# Density of states near the Fermi level, change in volume per atom and distance to the site's neighbours of point defects in crystals that contain palladium

Each row gives density of states near the Fermi level, change in volume per atom and distance to the site's neighbours for one of 10 point defects in crystals that contain palladium. The values come from HSE06 calculations in the unnamed code.

| crystal | crystal structure | defect | DOS within 0.4 eV of the Fermi level (states/eV per atom) | change in volume (%) | mean distance to neighbours (Å) |
|---|---|---|---|---|---|
| PdTe | NiAs type | 6.25% Bi | 0.44 | 3.821 | 3.04 |
| BaZnPdSb2 | P4/nmm | Bi-doped, cell of 30 atoms | 0.22 | 0.646 | 2.83 |
| Pd | fcc | Ca-doped, cell of 27 atoms | 1.21 | 1.931 | 2.80 |
| NiCuPd4Sn2 | Pmmm | 12.5% Pt | 0.28 | 0.087 | 2.78 |
| MnPd | CsCl type | Cr-doped, cell of 32 atoms | 0.37 | 0.005 | 2.75 |
| In7Pd3 | Im-3m | Ni-doped, cell of 40 atoms | 0.19 | -0.800 | 2.73 |
| PdTe2 | CdI2 type | Pt-doped, cell of 27 atoms | 0.35 | 0.380 | 2.68 |
| CuPd | CsCl type | 12.5% Pt | 0.44 | 1.582 | 2.65 |
| Pd3Se4 | I4_1/amd | Cl-doped, cell of 28 atoms | 0.35 | 0.162 | 2.60 |
| AlPd | P2_13 | Si-doped, cell of 32 atoms | 0.17 | -0.411 | 2.56 |

The change in volume per atom and the density of states near the Fermi level tend to increase together in this table. An exception: Bi-doped BaZnPdSb2 has a larger change in volume per atom than Cr-doped MnPd (0.646 % against 0.005 %), yet its density of states near the Fermi level of 0.22 states/eV per atom is lower than the 0.37 states/eV per atom of Cr-doped MnPd. PdTe with 6.25% Bi and Ni-doped In7Pd3 mark the two ends of the change in volume per atom range. The value is 3.821 % for PdTe with 6.25% Bi and -0.800 % for Ni-doped In7Pd3.